For 7 point defects in crystals that contain nitrogen, the defect formation energy, density of states near the Fermi level, maximum shift of a host atom and outward shift of the neighbours were computed with PBEsol. The program used was the unnamed code. The table summarises the results.

\begin{tabular}{lrrrrrr}
\hline
crystal & crystal structure & defect & defect formation energy (eV) & DOS within 0.4 eV of the Fermi level (states/eV per atom) & max. shift of a host atom (Å) & mean outward shift of neighbours (Å) \\
\hline
Ti3AlN4 & P3m1 & Al vacancy, cell of 31 atoms & 2.7 & 0.43 & 0.846 & 0.3 \\
CrMo3C2N2 & P-6m2 & C vacancy, cell of 31 atoms & 1.7 & 0.46 & 0.068 & 0.0 \\
Ta3Nb3C2N4 & Cm & C vacancy (next to 2 Nb and 4 Ta), cell of 35 atoms & 1.4 & 0.34 & 0.064 & 0.0 \\
Ti2VCN2 & P3m1 & N vacancy (next to 6 Ti), cell of 23 atoms & 2.8 & 0.47 & 0.059 & 0.1 \\
ZrHf3Nb4N8 & P-6m2 & N vacancy (next to 3 Hf and 3 Nb), cell of 31 atoms & 3.1 & 0.38 & 0.054 & 0.0 \\
ZrHf2Ta3N6 & P3m1 & Hf-on-Ta antisite (site 1 of 3), cell of 48 atoms & -1.1 & 0.30 & 0.036 & 0.0 \\
Ta5NbN6 & Pm & Nb-on-Ta antisite (site 4 of 5), cell of 24 atoms & 0.0 & 0.12 & 0.014 & 0.0 \\
\hline
\end{tabular}

Among these crystals, the density of states near the Fermi level is highest for the N vacancy in Ti2VCN2 and lowest for the Nb-on-Ta antisite in Ta5NbN6, with values of 0.47 states/eV per atom and 0.12 states/eV per atom respectively. Broadly speaking, the density of states near the Fermi level increases with the defect formation energy in this set, so that a higher defect formation energy generally means a higher density of states near the Fermi level. Not every crystal fits this picture. For the N vacancy in ZrHf3Nb4N8 the defect formation energy is 3.1 eV, which is higher than the 1.7 eV of the C vacancy in CrMo3C2N2, but for the C vacancy in CrMo3C2N2 the density of states near the Fermi level is 0.46 states/eV per atom, and that of the N vacancy in ZrHf3Nb4N8, 0.38 states/eV per atom, is lower. The 3 crystals that contain tantalum have a mean density of states near the Fermi level of 0.25 states/eV per atom, while the others have a mean of 0.43 states/eV per atom.